Each row below is one of 14 point defects in crystals that contain oxygen, with its maximum gap near the Fermi level, distance to the site's neighbours and change in volume per atom as calculated by VASP 6.6.1 using PBEsol.

```
crystal     crystal structure                                            defect  max. gap near the Fermi level (eV)  mean distance to neighbours (Å)  change in volume (%)
Ba2ZrHfO6              P4/mmm                                           12.5% K                                 3.4                           3.0011                 -0.15
YTaO4                    P2_1                        La-doped, cell of 24 atoms                                 2.9                           2.4148                  1.60
Mg2Zn3CdO6               P3m1                        Ag-doped, cell of 36 atoms                                 0.4                           2.2370                  1.29
BaTiO3                   Amm2                                           16.7% H                                 2.1                           2.1684                  0.19
ZrHf2TiO8               P-42m                        Ta-doped, cell of 24 atoms                                 3.3                           2.1546                 -0.46
HfO2                   P2_1/c                                          12.5% Zr                                 3.9                           2.1476                  0.39
AlBiO3                    R3c                                            25% Sn                                 2.7                           2.0540                  6.00
AlGaO3                    R32                                          12.5% Zn                                 3.6                           2.0516                  1.24
RbKSn2O3                 R-3m  12.5% Sb, +1% biaxial strain in the (0001) plane                                 0.8                           2.0062                 -0.88
ZrTiPb2O6                I4mm                         V-doped, cell of 40 atoms                                 1.2                           2.0019                 -1.46
Li2ZrTeO6                  R3                        Zn-doped, cell of 40 atoms                                 2.5                           1.9893                  1.72
MgZn5O6                  P3m1                        Li-doped, cell of 36 atoms                                 1.2                           1.9856                 -0.90
GaInO3                   C2/m                                           16.7% F                                 0.8                           1.8978                  5.65
TiSiO4                  F-43m                                             25% F                                 3.9                           1.8674                  7.67
```

The change in volume per atom does not follow the maximum gap near the Fermi level in any obvious pattern within this set. At the upper end of the change in volume per atom range is TiSiO4 with 25% F, with 7.67 %. At the lower end is V-doped ZrTiPb2O6, with -1.46 %.